### Calculated product of resistivity and mean free path and mean nearest-neighbour distance of crystals of space group C2/m

Calculations with PBE, performed in VASP 6.6.1, provide the product of resistivity and mean free path and mean nearest-neighbour distance of the 9 crystals of space group C2/m shown below.

```
crystal   resistivity × mean free path (×10⁻¹⁶ Ω m²)  mean nearest-neighbour distance (Å)
ZrHf                                            14.3                                 3.14
Zn2Ni3Pt                                        12.2                                 2.56
RuOs                                             5.5                                 2.67
ZrTi                                            12.1                                 2.99
Na                                              14.0                                 3.68
CoRh                                             5.4                                 2.55
TiAg                                            11.7                                 2.81
AlRh                                            10.0                                 2.57
HfTi                                            12.6                                 2.97
```

Crystals with a larger product of resistivity and mean free path generally have a larger mean nearest-neighbour distance as well. Against this tendency, the mean nearest-neighbour distance of Zn2Ni3Pt is smaller than that of RuOs, 2.56 Å as opposed to 2.67 Å, even though Zn2Ni3Pt has the larger product of resistivity and mean free path of the two (12.2 ×10⁻¹⁶ Ω m² as opposed to 5.5 ×10⁻¹⁶ Ω m²). Values of the product of resistivity and mean free path extend from 14.3 ×10⁻¹⁶ Ω m² in the case of ZrHf to 5.4 ×10⁻¹⁶ Ω m² in the case of CoRh.